**Formation energy and volume per atom in crystals that contain magnesium from calculations**

For 7 crystals that contain magnesium, the formation energy and volume per atom were calculated with PBE+D4. The calculations were done in CP2K 2026.2. The table shows the results.

```
crystal      structure  formation energy (eV/atom)  volume per atom (Å³)
MgO           P6_3/mmc                     -2.5876                11.421
Mg3ZnS4          P-6m2                     -1.3178                20.426
Mg4AgAu3         Im-3m                     -0.4384                17.699
MgZn2Se3         I-4m2                     -0.8575                24.110
MgZn2CdO4         Amm2                     -1.5897                13.826
Mg4ZnCd3Te8        R3m                     -0.6465                33.404
Na5Mg            P-62m                      0.0406                33.842
```

The table spans values of the volume per atom from 11.421 Å³ to 33.842 Å³. The top value is found for Na5Mg. The bottom value is found for MgO. Crystals with a larger volume per atom tend to have a higher formation energy as well. This is a general trend and not a strict rule. One exception can be seen when MgZn2Se3 is compared with Mg4AgAu3. MgZn2Se3 has the larger volume per atom, 24.110 Å³ against 17.699 Å³. But its formation energy is lower, -0.8575 eV/atom against -0.4384 eV/atom.